# Mean nearest-neighbour distances of crystals that contain copper

The table below lists the mean nearest-neighbour distances of 19 crystals that contain copper, calculated with WC in GPAW. The mean atomic mass in the table is not a calculated result but follows directly from the chemical formula.

```
crystal           structure  mean nearest-neighbour distance (Å)  mean atomic mass (u)
Cu2O                  Pn-3m                                 1.84                    48
CuO                P4_2/mmc                                 1.94                    40
CaCuO2               P4/mmm                                 2.06                    34
LaCuO3     cubic perovskite                                 2.08                    50
Cu3P              ReO3 type                                 2.17                    55
Cu2SiS3              Cmc2_1                                 2.17                    42
ZnCuN          half-Heusler                                 2.19                    48
CuSnPF               P4/mmm                                 2.23                    58
TlCu2BSe4               I-4                                 2.24                    82
In2CuAgS4               I-4                                 2.37                    66
GaCuSe2               I-42d                                 2.40                    73
Al4CuRu                I422                                 2.55                    45
Cu7Ge                 Fm-3m                                 2.56                    65
MnCu3            Cu3Au type                                 2.58                    61
CuI             zinc blende                                 2.59                    95
LaCu2Ge2             I4/mmm                                 2.60                    82
AlCuAgPt               Pmmm                                 2.64                    98
TaCuAgPt               Pmmm                                 2.72                   137
Nb2AlCu                Pmmm                                 2.72                    69
```

The data suggest that mean atomic mass and mean nearest-neighbour distance are linked, in the sense that a larger mean nearest-neighbour distance is mostly found together with a higher mean atomic mass. A counterexample is provided by TlCu2BSe4 and MnCu3. The former has the higher mean atomic mass, 82 u as opposed to 61 u, but the smaller mean nearest-neighbour distance, 2.24 Å as opposed to 2.58 Å. Cu3P and Al4CuRu also depart from the tendency. The mean atomic mass of Cu3P is higher (55 u compared with 45 u), but its mean nearest-neighbour distance is smaller, at 2.17 Å against 2.55 Å for Al4CuRu.